The table lists the volume per atom and Debye temperature of 13 crystals that contain chromium, all calculated with SevenNet-l3i5 in SevenNet.

```
crystal      structure  volume per atom (Å³)  elastic Debye temperature (K)
TiCrAsC            R3m                12.239                            458
Cr2Ga           I4/mmm                12.608                            326
MnCrSb2           Pnnm                20.028                            262
CrWCN             P3m1                 9.516                            522
CrPd3Rh5          Imm2                14.490                            327
Ta7CrN8          P-3m1                10.740                            479
NbCrSi3C5         P3m1                11.319                            608
CrFeCoMo3B4         Pm                10.120                            571
ZrHfCrN3          Imm2                11.050                            486
CrMoN2              Cc                 9.214                            688
Cr8BC3            P422                 9.124                            702
ZrCrAgTe4         P2/m                28.471                            144
Cr3FeCoMoB4         Pm                 9.294                            662
```

ZrCrAgTe4 has the lowest Debye temperature of the set and Cr8BC3 the highest, with 144 K and 702 K. The table shows a tendency for the Debye temperature to decrease as the volume per atom increases. One exception involves NbCrSi3C5 and CrWCN. Although NbCrSi3C5 has the larger volume per atom, with 11.319 Å³ against 9.516 Å³, its Debye temperature of 608 K is higher than that of CrWCN, 522 K.

Calculations like these do not establish that every crystal here can be made. Several exist only on paper.